Crystals of space group Fm-3m, calculated density of states near the Fermi level, net spin moment per atom and density

VASP 6.6.1 calculations with PBEsol give the density of states near the Fermi level, net spin moment per atom and density listed here for 16 crystals of space group Fm-3m.

```
crystal     DOS within 0.2 eV of the Fermi level (states/eV per atom)  net moment per atom (μB)  density (g/cm³)
Ba2TiReO6                                                         0.4                      0.03             7.92
Y2TiCoO6                                                          0.3                      0.08             5.91
Sr2HgOsO6                                                         0.4                      0.20             7.69
Sr2CrSnO6                                                         0.4                      0.20             6.03
Sr2CrWO6                                                          0.1                      0.20             7.13
K2OsBr6                                                           0.5                      0.22             4.67
K2MoCl6                                                           0.6                      0.22             2.79
Ni7Sb                                                             1.4                      0.23             9.67
La2AlFeSe6                                                        0.7                      0.24             6.22
SrRu2SnO6                                                         0.6                      0.31             7.00
Sr2MnBiO6                                                         0.1                      0.33             6.78
Rb2LiMnF6                                                         0.5                      0.40             4.23
Ni3Pd                                                             1.6                      0.49            10.09
DyTl2CuCl6                                                        0.8                      0.50             5.49
Ni7Pd                                                             1.6                      0.60             9.77
Fe3Pb                                                             0.9                      1.66            11.33
```

Net spin moment per atom ranges from 0.03 μB for Ba2TiReO6 to 1.66 μB for Fe3Pb. Where the net spin moment per atom is larger, the density of states near the Fermi level is usually higher too. An exception: Sr2MnBiO6 has a larger net spin moment per atom than K2OsBr6 (0.33 μB against 0.22 μB), while its density of states near the Fermi level is lower (0.1 states/eV per atom against 0.5 states/eV per atom). Rb2LiMnF6 and Ni7Sb likewise go against the tendency. The net spin moment per atom of Rb2LiMnF6 is larger (0.40 μB against 0.23 μB), and still its density of states near the Fermi level is lower (0.5 states/eV per atom against 1.4 states/eV per atom).

Calculations of this kind leave open whether all these crystals can be made. Some exist only on paper.